## Table of maximum zone-centre phonon frequency without LO shift, transverse speed of sound, Young's modulus and density for crystals of three elements

We calculated the maximum zone-centre phonon frequency without LO shift, transverse speed of sound, Young's modulus and density of 11 crystals of three elements with SevenNet-l3i5, using SevenNet. The table collects the results.

```
crystal,structure,"max. phonon at Γ, no LO shift (cm⁻¹)",transverse speed of sound (km/s),Young's modulus (GPa),density (g/cm³)
RbIn6Ag4,P-6m2,113.38,1.01,21,7.2
HfTiBr6,Fm-3m,213.27,2.07,45,4.0
FeCoNi,Imm2,251.87,2.77,183,8.8
CrCo2Se4,C2/m,259.66,2.46,103,6.6
AlCu2Ir,Cmmm,369.26,2.35,161,10.7
ZrFeP,P-62m,380.28,3.09,180,6.9
MgZn5O6,Cm,550.60,2.84,109,5.0
Mg4Zn3O7,R-3m,602.22,4.01,201,4.9
TiTeO4,Cmmm,625.70,3.80,199,5.3
TiAlO3,R3c,642.59,4.36,212,4.2
Hf2AlB2,Cmmm,884.06,3.00,236,10.1
```

Crystals with a higher maximum zone-centre phonon frequency without LO shift mostly have a higher transverse speed of sound too. Hf2AlB2 and Mg4Zn3O7 go against this. Hf2AlB2 has the higher maximum zone-centre phonon frequency without LO shift, 884.06 cm⁻¹ to 602.22 cm⁻¹, while its transverse speed of sound of 3.00 km/s is lower than the 4.01 km/s of Mg4Zn3O7.